### Table of density and mean nearest-neighbour distance for crystals of space group P-6m2

Using VASP with PBE+D3(BJ), we calculated the density and mean nearest-neighbour distance of 14 crystals of space group P-6m2. Here are the numbers. The mean atomic mass column is derived from the formula alone and is not part of the computed results.

| crystal | density (g/cm³) | mean nearest-neighbour distance (Å) | mean atomic mass (u) |
|---|---|---|---|
| MgSnTe2 | 4.298 | 2.82 | 100 |
| ScPTe2Se2 | 5.709 | 2.74 | 82 |
| ScIn2BiP2 | 5.123 | 2.71 | 91 |
| TaWTe2Se2 | 9.583 | 2.67 | 130 |
| ReSnSe2S2 | 6.947 | 2.57 | 88 |
| ZnHgSe2 | 6.665 | 2.47 | 106 |
| MgCuSe2 | 4.499 | 2.45 | 61 |
| TiTaS4 | 5.323 | 2.45 | 60 |
| PtW3S8 | 7.857 | 2.42 | 84 |
| TiMo3S8 | 4.693 | 2.40 | 49 |
| InB2Sb3 | 6.124 | 2.34 | 84 |
| Cu2PBr | 4.952 | 2.30 | 59 |
| AlIn3N4 | 4.794 | 2.01 | 53 |
| AlP3N4 | 3.200 | 1.80 | 22 |

As a rule of thumb for this table, the larger the mean nearest-neighbour distance, the higher the mean atomic mass, although the trend is not strict. One exception is ScPTe2Se2 compared with ZnHgSe2: ScPTe2Se2 has the larger mean nearest-neighbour distance of the two (2.74 Å against 2.47 Å), yet its mean atomic mass is lower (82 u against 106 u).